### Point defects in crystals that contain silicon: calculated maximum shift of a host atom, outward shift of the neighbours, maximum gap near the Fermi level and defect formation energy

Calculated values of the maximum shift of a host atom, outward shift of the neighbours, maximum gap near the Fermi level and defect formation energy are reported here for 13 point defects in crystals that contain silicon. All calculations were carried out in VASP 6.6.1 at the PBEsol level.

| crystal | crystal structure | defect | max. shift of a host atom (Å) | mean outward shift of neighbours (Å) | max. gap near the Fermi level (eV) | defect formation energy (eV) |
|---|---|---|---|---|---|---|
| ZrHfSi2O8 | I-4m2 | Si vacancy (site 2 of 2), cell of 35 atoms | 0.08 | 0.042 | 3.7 | 15.225 |
| Al2SiO5 | Pnma | Al vacancy (4-fold site), cell of 31 atoms | 0.29 | 0.103 | 4.5 | 12.980 |
| Si5GeN8 | Pm | Si vacancy (site 2 of 5), cell of 27 atoms | 0.12 | 0.065 | 3.4 | 11.834 |
| LiSi2N3 | Cmc2_1 | Si vacancy, cell of 35 atoms | 0.25 | 0.154 | 4.0 | 11.662 |
| Li2TiSiO5 | P4/nmm | Li-on-Ti antisite, cell of 36 atoms | 0.27 | 0.262 | 3.0 | 10.567 |
| Si3Ge3N8 | R3 | Ge vacancy, cell of 27 atoms | 0.12 | 0.002 | 2.4 | 8.526 |
| Zn4SiSnO8 | I-4 | Zn vacancy, cell of 27 atoms | 0.22 | 0.096 | 1.8 | 6.218 |
| Mg2SiSnN4 | I-4 | Mg vacancy (site 2 of 2), cell of 31 atoms | 0.20 | 0.198 | 1.0 | 5.712 |
| YScSi2O7 | C2 | O vacancy (site 3 of 4), cell of 32 atoms | 0.31 | −0.287 | 3.8 | 5.640 |
| SiC | P6_3mc | Si-on-C antisite (site 2 of 3), cell of 48 atoms | 0.32 | 0.229 | 0.3 | 5.169 |
| ZnSiN2 | R-3m | N vacancy, cell of 27 atoms | 0.25 | 0.096 | 2.0 | 3.825 |
| Na2Si2Se5 | Cmcm | Si vacancy (site 1 of 2), cell of 35 atoms | 0.88 | −0.067 | 1.2 | 2.943 |
| Si5SnC6 | P3m1 | Sn-on-Si antisite (site 1 of 5), cell of 48 atoms | 0.23 | 0.174 | 0.6 | 2.587 |

For the Al vacancy in Al2SiO5 a maximum gap near the Fermi level of 4.5 eV was obtained, the largest in the set, and for the Si-on-C antisite in SiC one of 0.3 eV, the smallest. Where the maximum gap near the Fermi level is larger, the defect formation energy is mostly higher too.

This tendency is not followed by the O vacancy in YScSi2O7 and the Li-on-Ti antisite in Li2TiSiO5. Although the O vacancy in YScSi2O7 has the larger maximum gap near the Fermi level (3.8 eV, compared with 3.0 eV for the Li-on-Ti antisite in Li2TiSiO5), its defect formation energy of 5.640 eV is lower than the 10.567 eV of the Li-on-Ti antisite in Li2TiSiO5. Among the crystals, 3 contain tin. Their mean maximum gap near the Fermi level is 1.1 eV, against 2.8 eV for the remainder.